Calculated surface energy, ionisation energy and band gap of films that contain lithium

Calculations with PBEsol in ABINIT provided the surface energy, ionisation energy and band gap of 10 films that contain lithium, which are presented in the following table.

```
crystal        crystal structure    film  surface energy (J/m²)  ionisation energy (eV)  band gap (eV)
LiF(001)               rock salt  16.0 Å                    0.4                   7.696            7.0
LiBr(10-10)             wurtzite  10.7 Å                    0.2                   7.092            4.9
LiAlS2(11-20)               P3m1   5.6 Å                    0.4                   6.345            2.8
LiAlO2(11-20)               R-3m   5.6 Å                    2.1                   5.943            3.5
LiSi2N3(110)              Cmc2_1   9.2 Å                    1.8                   5.594            3.7
Li2Te(111)          antifluorite   3.7 Å                    0.3                   4.759            3.1
LiVF4(110)                I4_1/a   6.9 Å                    0.4                   4.637            0.7
LiAgSe(100)                 P2_1   4.1 Å                    0.4                   4.045            1.3
Li2O(111)           antifluorite  10.6 Å                    0.6                   3.968            3.1
Li3N(10-10)               P6/mmm  15.6 Å                    0.6                   2.793            0.9
```

The band gap ranges from 0.7 eV for LiVF4(110) to 7.0 eV for LiF(001). In the majority of cases, the crystals of higher ionisation energy are also those of larger band gap. One departure from the trend concerns LiAlS2(11-20) and LiSi2N3(110). With 6.345 eV against 5.594 eV, LiAlS2(11-20) has the higher ionisation energy, but its band gap (2.8 eV) is smaller than that of LiSi2N3(110) (3.7 eV).